# Crystals of four elements compared by volume per atom, density of states near the Fermi level and density

Here we turn to 10 crystals of four elements. Their volume per atom, density of states near the Fermi level and density, as calculated with r2SCAN in VASP 6.6.1, are listed in the table that follows. Unlike the other columns, the mean atomic mass is not calculated but simply read off from the formula.

```
crystal      structure  volume per atom (Å³)  mean atomic mass (u)  DOS within 0.2 eV of the Fermi level (states/eV per atom)  density (g/cm³)
NiPd2IrGe2       P-4m2                 14.57                101.50                                                        0.3             11.6
HfTa2NbSi4        Pmm2                 16.31                 93.20                                                        0.4              9.5
Zr2HfCrN4         C2/m                 11.22                 58.62                                                        0.3              8.7
Ni2Pd2SiGe3         Pm                 14.41                 72.03                                                        0.3              8.3
TiTaSn2O6        Fm-3m                 12.69                 56.22                                                        0.3              7.4
Ca2IrSnO6       P4/mmm                 12.57                 48.71                                                        0.2              6.4
ZrTi2VN4        P4/mmm                 10.12                 36.74                                                        0.5              6.0
Al2InBiAs2        P3m1                 27.47                 87.93                                                        0.1              5.3
AlSb2As2N        I-4m2                 23.72                 72.39                                                        0.4              5.1
YScTi2O6          P3m1                 11.21                 32.56                                                        0.4              4.8
```

The volume per atom ranges from 10.12 Å³ for ZrTi2VN4 up to 27.47 Å³ for Al2InBiAs2. The table suggests that the volume per atom generally follows the mean atomic mass: crystals whose mean atomic mass is higher mostly have a volume per atom that is larger too. Looking closely, NiPd2IrGe2 and Al2InBiAs2 do not fit the pattern. The mean atomic mass is 101.50 u for NiPd2IrGe2 and 87.93 u for Al2InBiAs2, while the volume per atom is 14.57 Å³ for NiPd2IrGe2 and 27.47 Å³ for Al2InBiAs2, so the volume per atom of NiPd2IrGe2 is smaller.